Crystals that contain hydrogen compared by band gaps

The table lists the band gaps of 14 crystals that contain hydrogen, calculated with LDA in ABINIT. Before these calculations, the crystal structures were relaxed with PBEsol. No calculation is needed for the mean atomic mass, which the formula fixes.

```
crystal    structure  band gap (eV)  mean atomic mass (u)
LiAlH4         P-43m           3.51                     6
Li4HN         I4_1/a           1.93                     7
LiHO             R3m           4.72                     8
Li8PH2N          I-4           1.43                     9
MgH2            Pbcn           3.28                     9
MgH2        fluorite           0.00                     9
Na4H3F        P4/mmm           3.60                    14
Li6HS2Br          C2           2.95                    19
KHF2          I4/mcm           6.83                    20
Mg2GeH2O5       Imm2           3.59                    20
Li6HS2I           C2           2.85                    23
KHS           Pmc2_1           2.73                    24
RbH        rock salt           2.50                    43
CsH        rock salt           1.88                    67
```

The largest band gap in the table belongs to KHF2 (6.83 eV), the smallest to MgH2 (fluorite) (0.00 eV). In this table, band gap and mean atomic mass show no clear relation.